Listed here are 9 indium-doped crystals together with their distance to the site's neighbours and substitution energy. The calculations used MACE-MPA-0 as implemented in MACE 0.3.16.

| crystal | crystal structure | defect | mean distance to neighbours (Å) | substitution energy (eV) |
|---|---|---|---|---|
| CdGeAs2 | I-42d | In-doped, cell of 40 atoms | 2.690 | 0.072 |
| Si5Sn | P3m1 | In-doped, cell of 24 atoms | 2.554 | 0.365 |
| Al3Ag | Cmmm | In-doped, cell of 32 atoms | 2.962 | 0.463 |
| BeAu | P2_13 | In-doped, cell of 32 atoms | 2.743 | 1.027 |
| MgZnO2 | R-3m | In-doped, +1% biaxial strain in the (0001) plane, cell of 28 atoms | 2.210 | 1.095 |
| CoNiSi4 | R-3m | In-doped, cell of 24 atoms | 2.635 | 1.578 |
| Si3Ge3N8 | Cc | In-doped, cell of 28 atoms | 2.077 | 2.178 |
| AlAgO2 | R-3m | In-doped, cell of 28 atoms | 2.160 | 4.180 |
| CaSc2O4 | Cmcm | In-doped, cell of 42 atoms | 2.353 | 4.322 |

Of all entries, In-doped CaSc2O4 has the highest substitution energy (4.322 eV) and In-doped CdGeAs2 the lowest (0.072 eV). On the whole, substitution energy runs against distance to the site's neighbours: where the distance to the site's neighbours is larger, the substitution energy tends to be lower. Compare In-doped Al3Ag with In-doped CdGeAs2. In-doped Al3Ag has the larger distance to the site's neighbours, 2.962 Å against 2.690 Å, and still its substitution energy of 0.463 eV is higher than the 0.072 eV of In-doped CdGeAs2. All defects are neutral. Their energies refer to atoms exchanged with the pure elements.